Calculations with PBE in VASP 6.6.1 provided the density, effective hole mass and band gap of the 12 crystals that contain tellurium collected in the following table.

```
crystal           structure  density (g/cm³)  hole mass (mₑ)  band gap (eV)
Al4Te2SeS                Pm            3.377           1.368            1.5
TiFeTe         half-Heusler            7.555           1.182            1.0
CsRbCa2Y2Te6           Amm2            4.147           0.946            1.4
ScInTe3                  Cc            4.836           0.768            1.1
RuTeSe               Pmn2_1            8.093           0.582            0.4
Zn5BeTeS5              P3m1            4.189           0.378            1.1
Mg3ZnTe3Se              R3m            3.978           0.320            1.7
MgZn3Te4               P3m1            4.936           0.246            1.2
Pb3TeSeS                 Cm            7.538           0.246            0.6
Zn5Te3Se2                Cm            5.328           0.185            0.9
Ge8Sn4Te8SeS3          P3m1            5.609           0.163            0.5
MgCd2HgTe4               Cm            5.546           0.156            0.6
```

The highest density in the table belongs to RuTeSe, with 8.093 g/cm³. The lowest density is that of Al4Te2SeS, with 3.377 g/cm³. The band gap and the density vary largely in opposite directions: a larger band gap usually coincides with a lower density. One deviation concerns TiFeTe and MgCd2HgTe4. The band gap is larger for TiFeTe, at 1.0 eV against 0.6 eV, but the density of TiFeTe, 7.555 g/cm³, is higher than that of MgCd2HgTe4, 5.546 g/cm³.